This table holds calculated values of the mean nearest-neighbour distance, minimum direct gap and effective electron mass for 6 sheets that contain selenium, obtained with PBEsol in VASP.

| crystal | mean nearest-neighbour distance (Å) | minimum direct gap (eV) | electron mass (mₑ) |
|---|---|---|---|
| AgBiSb2Se6 | 2.60 | 0.49 | 0.1 |
| BiSb5Te7Se2 | 2.95 | 0.84 | 0.1 |
| AgBiAs2Se6 | 2.44 | 0.70 | 0.1 |
| In4TeSe2S | 2.62 | 1.29 | 0.2 |
| In4Se3S | 2.60 | 1.77 | 0.2 |
| W2Se3O | 2.29 | 1.96 | 0.8 |

The minimum direct gap ranges from 0.49 eV for AgBiSb2Se6 to 1.96 eV for W2Se3O. The effective electron mass and the minimum direct gap largely go together: a larger effective electron mass usually comes with a larger minimum direct gap.